The table lists the energy above the bulk and band gap of 8 single layers that contain oxygen, calculated with rVV10 in VASP 6.6.1.

```
crystal       energy above the bulk (J/m²)  band gap (eV)
PbSeO3                               0.782          3.498
V2MoO8                               0.486          1.228
AuHO2                                0.459          1.290
MgGeSn2O4                            0.447          2.383
ZnWO4                                0.444          3.421
PbO                                  0.428          2.456
SnO                                  0.392          2.501
MnCrAl2Cl4O4                         0.294          0.295
```

The data give no consistent trend linking band gap to energy above the bulk. Among the listed crystals, band gap is largest for PbSeO3 (3.498 eV) and smallest for MnCrAl2Cl4O4 (0.295 eV).